Computed effective hole mass and band gap of crystals of space group Cm that contain phosphorus

I computed effective hole mass and band gap for 6 crystals of space group Cm that contain phosphorus with TPSS, using VASP. The results are in the table. The geometries come from an earlier r2SCAN relaxation. The mean atomic mass is not computed. I derived it from the formula.

| crystal | hole mass (mₑ) | band gap (eV) | mean atomic mass (u) |
|---|---|---|---|
| Ga5InAs5P | 0.098 | 0.55 | 72.42 |
| AlGa4InAs5P | 0.121 | 0.70 | 68.86 |
| Al2Ga3InAs5P | 0.147 | 0.83 | 65.29 |
| Al3Ga2InAs5P | 0.191 | 1.20 | 61.73 |
| AlGa5As2P4 | 0.213 | 1.46 | 54.11 |
| Al5InAs5P | 0.279 | 1.52 | 54.61 |

The order by effective hole mass and the order by band gap agree without exception. The effective hole mass ranges from 0.098 mₑ for Ga5InAs5P to 0.279 mₑ for Al5InAs5P.